### Results for films that contain phosphorus: ionisation energy and minimum direct gap

For 8 films that contain phosphorus, the ionisation energy and minimum direct gap were calculated with LDA, using VASP. The values are collected below.

\begin{tabular}{lrrrr}
\hline
crystal & crystal structure & film & ionisation energy (eV) & minimum direct gap (eV) \\
\hline
In3AsP2(100) & Imm2 & 8.3 Å & 5.279 & 1.09 \\
Zn2Ge2As3P(110) & – & 8 Å, P at the surface & 5.226 & 0.84 \\
InP(10-10) & wurtzite & 14.3 Å & 5.270 & 0.91 \\
Al2GaP3(11-20) & P3m1 & 7.7 Å & 5.784 & 1.43 \\
GaAlP2(11-20) & P3m1 & 7.6 Å & 5.847 & 1.75 \\
GaP(10-10) & wurtzite & 13.2 Å & 5.343 & 1.35 \\
GaBP2(11-20) & R3m & 5.2 Å & 4.679 & 0.82 \\
Ga2SbP(11-20) & – & 8 Å, P at the surface & 5.438 & 1.24 \\
\hline
\end{tabular}

On the whole, the minimum direct gap rises with the ionisation energy: where the ionisation energy is higher, the minimum direct gap tends to be larger too. Compare Ga2SbP(11-20) and GaP(10-10): the ionisation energy is 5.438 eV for Ga2SbP(11-20) and 5.343 eV for GaP(10-10), while the minimum direct gap is 1.24 eV and 1.35 eV. So here the higher ionisation energy goes with the smaller minimum direct gap.

The 5 crystals that contain gallium have a mean minimum direct gap of 1.32 eV, the others one of 0.95 eV. Of the crystals in the table, GaAlP2(11-20) has the largest minimum direct gap, 1.75 eV, and GaBP2(11-20) the smallest, 0.82 eV.